**Band gaps for a set of crystals with the zinc-blende structure**

This table collects calculated band gaps for 7 crystals with the zinc-blende structure. The calculations were carried out in GPAW with PW91. Before these calculations, the structures were relaxed using a different method, PBE. The column for mean atomic mass follows from the formula alone and did not need any calculation. As is usual for PW91, the band gaps obtained are likely to be smaller than measured ones.

```
crystal  band gap (eV)  mean atomic mass (u)
FeS                0.0                  44.0
ZnS                2.0                  48.7
CuBr               0.4                  71.7
ZnSe               1.1                  72.2
CdS                1.0                  72.2
AgBr               1.1                  93.9
InSb               0.0                 118.3
```

The band gap and the mean atomic mass do not appear to be related in any obvious way here.